Below are density of states near the Fermi level and maximum atomic spin moment of 10 crystals of three elements, calculated with LDA using GPAW. The structures used here had earlier been relaxed with PBEsol. The mean atomic mass is not a calculated result. It follows from the formula.

| crystal | structure | DOS within 0.2 eV of the Fermi level (states/eV per atom) | mean atomic mass (u) | max. spin moment of an atom (μB) |
|---|---|---|---|---|
| MnCr3Se4 | P2/m | 0.78 | 66 | 3.469 |
| BaMn2As2 | I4/mmm | 0.44 | 79 | 2.866 |
| MnCoP | P-62m | 0.80 | 48 | 2.312 |
| MgMnGe | P4/nmm | 0.56 | 51 | 1.824 |
| CoRhAs | P-62m | 1.26 | 79 | 0.995 |
| CoNiMo | P3m1 | 1.21 | 71 | 0.601 |
| CuSnO3 | R-3 | 0.55 | 46 | 0.593 |
| Ni2MoSn | Heusler | 1.34 | 83 | 0.347 |
| CeIr3B | Pm-3m | 2.59 | 146 | 0.001 |
| CoWGe | P-62m | 1.32 | 105 | 0.000 |

On the whole, density of states near the Fermi level follows mean atomic mass: where the mean atomic mass is higher, the density of states near the Fermi level tends to be higher. Compare BaMn2As2 with MnCoP. BaMn2As2 has the higher mean atomic mass, 79 u against 48 u, and still its density of states near the Fermi level of 0.44 states/eV per atom is lower than the 0.80 states/eV per atom of MnCoP. Density of states near the Fermi level ranges from 0.44 states/eV per atom for BaMn2As2 up to 2.59 states/eV per atom for CeIr3B.